### Calculated electron affinity, ionisation energy and band gap of films with (001) faces

This section reports the electron affinity, ionisation energy and band gap of 8 films with (001) faces. The values were calculated with GPAW 26.7.0, using LDA. The crystal structures used here had previously been relaxed with PBE.

```
crystal       crystal structure    film  electron affinity (eV)  ionisation energy (eV)  band gap (eV)
Rb5H4Cl(001)             I4/mmm  12.4 Å                     1.3                    3.80           2.54
WSBr(001)                 F-43m  15.1 Å                     4.4                    4.85           0.47
KSbS2(001)                 C2/c  14.8 Å                     3.7                    5.01           1.31
SnF2(001)              P4_12_12   6.3 Å                     2.9                    5.57           2.68
YNbO4(001)                 P2/c  10.6 Å                     4.3                    7.51           3.23
GeO2(001)                  Pa-3   9.5 Å                     5.9                    7.75           1.82
ZnWO4(001)                 P2/c  10.0 Å                     5.0                    8.07           3.11
SiO2(001)              P4_12_12   8.8 Å                     4.9                    8.37           3.50
```

The electron affinities roughly follow the ionisation energies, with the larger electron affinities found mostly among the crystals of higher ionisation energy. A counterexample is SnF2(001), whose ionisation energy (5.57 eV) is higher than that of WSBr(001) (4.85 eV) but whose electron affinity (2.9 eV) is smaller than the value for WSBr(001) (4.4 eV). The electron affinities range from 1.3 eV for Rb5H4Cl(001) to 5.9 eV for GeO2(001). Averaged over the 4 crystals that contain oxygen, the electron affinity is 5.0 eV. For the remaining crystals the mean is 3.1 eV.